The table lists the calculated density, heat capacity at 300 K and shear modulus of 13 crystals that contain arsenic, obtained with r2SCAN in VASP 6.6.1.

| crystal | structure | density (g/cm³) | isobaric heat capacity at 300 K (J/(K·mol of atoms)) | shear modulus (GPa) |
|---|---|---|---|---|
| B3SbAsP | Cm | 5.035 | 16.91 | 127.10 |
| Al3AsP2 | Imm2 | 2.838 | 20.99 | 49.87 |
| MgSiAsP | I2_12_12_1 | 2.985 | 21.46 | 35.35 |
| Al3SbAsP | Cm | 3.549 | 21.82 | 42.29 |
| BeSnAs2 | I-42d | 5.172 | 21.88 | 46.41 |
| AlAs | zinc blende | 3.700 | 21.99 | 45.21 |
| AlAs | P4_2/mnm | 3.534 | 22.07 | 23.21 |
| Ga3AsP2 | Imm2 | 4.556 | 22.29 | 53.86 |
| In3AsP2 | Imm2 | 5.005 | 23.04 | 32.76 |
| In3SbAsP | Cm | 5.352 | 23.61 | 28.06 |
| In4SbAs2P | P-42m | 5.381 | 23.69 | 26.95 |
| InAs | zinc blende | 5.526 | 23.83 | 28.75 |
| Cu3AsSe4 | P-43m | 5.622 | 24.38 | 23.33 |

In general, the density is higher for crystals whose heat capacity at 300 K is higher. Against this tendency, AlAs (P4_2/mnm) has a higher heat capacity at 300 K than B3SbAsP (22.07 J/(K·mol of atoms) and 16.91 J/(K·mol of atoms)) and still a lower density (3.534 g/cm³ and 5.035 g/cm³).

Calculations of this kind do not establish that each of these crystals can be prepared, and some are purely hypothetical.